**Films that contain nitrogen: ionisation energy, electron affinity and surface energy**

The table below lists the ionisation energy, electron affinity and surface energy of 17 films that contain nitrogen, all of which were calculated with LDA in VASP.

| crystal | crystal structure | film | ionisation energy (eV) | electron affinity (eV) | surface energy (J/m²) |
|---|---|---|---|---|---|
| BN(110) | zinc blende | 9.0 Å | 6.9 | 4.7 | 3.5 |
| Si2N2O(010) | Cmc2_1 | 8.2 Å | 6.8 | 3.8 | 2.4 |
| Ge3N4(0001) | P6_3/m | 4.6 Å | 6.4 | 6.0 | 2.5 |
| AlGaInN3(001) | P2_1 | 9.8 Å | 6.3 | 4.6 | 2.2 |
| Si2GeN4(010) | P2_1/m | 7.4 Å | 6.1 | 5.0 | 2.9 |
| SiGeSnN4(010) | P2_1/m | 4.7 Å | 6.0 | 5.9 | 2.3 |
| Ga3AlN4(010) | Cm | 7.9 Å | 6.0 | 4.0 | 2.2 |
| ZnSiN2(11-20) | R3m | 7.6 Å | 5.7 | 4.5 | 1.5 |
| GaInN2(11-20) | P3m1 | 8.3 Å | 5.7 | 4.9 | 1.6 |
| AlGaPN(11-20) | P3m1 | 5.2 Å | 5.5 | 4.1 | 0.9 |
| MgSnN2(11-20) | R3m | 6.7 Å | 5.3 | 4.9 | 1.6 |
| GaInAsN(11-20) | R3m | 7.4 Å | 5.2 | 4.7 | 0.8 |
| Sc3Ga2N5(100) | C2/m | 10.4 Å | 5.0 | 4.1 | 1.9 |
| B2PN(11-20) | R3m | 8.6 Å | 5.0 | 4.9 | 0.8 |
| ScAlN2(11-20) | R3m | 8.1 Å | 4.5 | 2.5 | 1.7 |
| YN(001) | rock salt | 9.6 Å | 3.4 | 3.4 | 1.2 |
| SrHfN2(11-20) | R-3m | 4.9 Å | 2.9 | 2.8 | 2.2 |

Taking only the 3 crystals that contain germanium, the mean surface energy is 2.6 J/m², while for the remaining crystals it is 1.8 J/m². In most cases, the crystals with a higher surface energy are also the ones whose ionisation energy is higher, so the two properties tend to rise together. When SrHfN2(11-20) and AlGaPN(11-20) are compared, the tendency is reversed: SrHfN2(11-20) has the higher surface energy, 2.2 J/m² against 0.9 J/m², yet its ionisation energy is lower, 2.9 eV against 5.5 eV.